In this example, 6 crystals that contain zirconium are compared. Their density of states near the Fermi level and Fermi velocity were calculated with LDA, using CP2K. Before these calculations, the crystal structures had been relaxed with r2SCAN. No calculation is needed for the mean atomic mass, since it follows from the formula of each crystal.

| crystal | mean atomic mass (u) | DOS within 0.2 eV of the Fermi level (states/eV per atom) | mean Fermi velocity (×10⁵ m/s) |
|---|---|---|---|
| Zr2CN (R-3m) | 52.1 | 0.26 | 8.12 |
| ZrTiC2 (R-3m) | 40.8 | 0.16 | 5.48 |
| ZrMoCN (R3m) | 53.3 | 0.38 | 4.91 |
| ZrNi (Cmcm) | 75.0 | 0.68 | 3.12 |
| Zr3In (I4/mmm) | 97.1 | 0.94 | 3.10 |
| MgZr3 (I4/mmm) | 74.5 | 0.81 | 2.52 |

A higher Fermi velocity mostly goes with a lower density of states near the Fermi level in this table, but not in every case. An exception to this tendency is formed by Zr2CN and ZrTiC2. The Fermi velocity of Zr2CN is higher (8.12 ×10⁵ m/s against 5.48 ×10⁵ m/s), yet its density of states near the Fermi level (0.26 states/eV per atom) is higher than that of ZrTiC2 (0.16 states/eV per atom). If only the 3 crystals that contain carbon are considered, a mean Fermi velocity of 6.17 ×10⁵ m/s is obtained, compared with 2.91 ×10⁵ m/s for the remaining crystals.